# Densities of states near the Fermi level for crystals with the rock-salt structure that contain arsenic

For 6 crystals with the rock-salt structure that contain arsenic, the table shows densities of states near the Fermi level. These are results of LDA calculations run in FLEUR MaX-R8.1. Relaxation of the structures was done first, with PBE. The mean atomic mass comes from the formula, not from the calculations.

```
crystal	mean atomic mass (u)	DOS within 0.2 eV of the Fermi level (states/eV per atom)
TiAs	61	0.80
InAs	95	0.61
AlAs	51	0.43
BAs	43	0.40
ScAs	60	0.14
YAs	82	0.12
```

At the top of the range in density of states near the Fermi level stands TiAs, with 0.80 states/eV per atom. At the bottom stands YAs, with 0.12 states/eV per atom. There is no clear relation between the density of states near the Fermi level and the mean atomic mass in this table.